## Crystals that contain barium: effective hole mass, mean nearest-neighbour distance and effective electron mass

For 9 crystals that contain barium, the effective hole mass, mean nearest-neighbour distance and effective electron mass were calculated with WC in SIESTA. The values are given below.

```
crystal     structure  hole mass (mₑ)  mean nearest-neighbour distance (Å)  electron mass (mₑ)
BaCuSF         P4/nmm           0.899                               2.4970                0.50
Ba2LaPO6        Fm-3m           1.617                               2.0465                0.54
BaZr2SnO6        Amm2           2.857                               2.1443                0.66
BaS         rock salt           0.528                               3.1753                0.40
BaAg2O2      I4_1/amd           0.574                               2.1768                0.82
Ba2TiPbO6      P4/mmm           1.226                               2.1838                0.27
BaTiO3            R3m           1.145                               2.0696                0.89
BaSrHfTiO6       Pmmm           1.233                               2.1566                0.60
BaCuTeF        P4/nmm           0.497                               2.6409                0.32
```

As a rule, the effective hole mass falls as the mean nearest-neighbour distance rises in this table. BaSrHfTiO6 and BaTiO3 run against this. BaSrHfTiO6 has the larger mean nearest-neighbour distance (2.1566 Å against 2.0696 Å), but its effective hole mass, 1.233 mₑ, is larger than the 1.145 mₑ of BaTiO3. A clear difference in the effective hole mass (2.857 mₑ against 1.233 mₑ) is found between BaZr2SnO6 and BaSrHfTiO6, despite almost equal mean nearest-neighbour distances (2.1443 Å against 2.1566 Å). The mean nearest-neighbour distance of BaS, 3.1753 Å, is the largest mean nearest-neighbour distance in the table. At the other end stands Ba2LaPO6 with 2.0465 Å.